Crystals of the Cu3Au type: calculated Fermi velocity and density of states near the Fermi level

We calculated the Fermi velocity and density of states near the Fermi level for 6 crystals of the Cu3Au type and collected the results in the table below. The method was r2SCAN, and the program was VASP. All structures had been relaxed with LDA before we ran the calculations described here.

```
crystal  mean Fermi velocity (×10⁵ m/s)  DOS within 0.2 eV of the Fermi level (states/eV per atom)
Ag3Bi                              11.4                                                      0.277
Mg3Cd                              11.0                                                      0.361
InPd3                               3.9                                                      0.698
ZnPt3                               4.8                                                      0.784
Ce3Sn                               2.2                                                      1.873
Ce3Al                               1.4                                                      2.648
```

As a rule, a higher Fermi velocity went along with a lower density of states near the Fermi level in this table. The rule was a tendency, and it had exceptions. The trend breaks for ZnPt3 and InPd3. Although the Fermi velocity of ZnPt3 is higher (4.8 ×10⁵ m/s, compared with 3.9 ×10⁵ m/s for InPd3), the density of states near the Fermi level of ZnPt3 is higher (0.784 states/eV per atom, compared with 0.698 states/eV per atom). The Fermi velocity was highest for Ag3Bi at 11.4 ×10⁵ m/s and lowest for Ce3Al at 1.4 ×10⁵ m/s.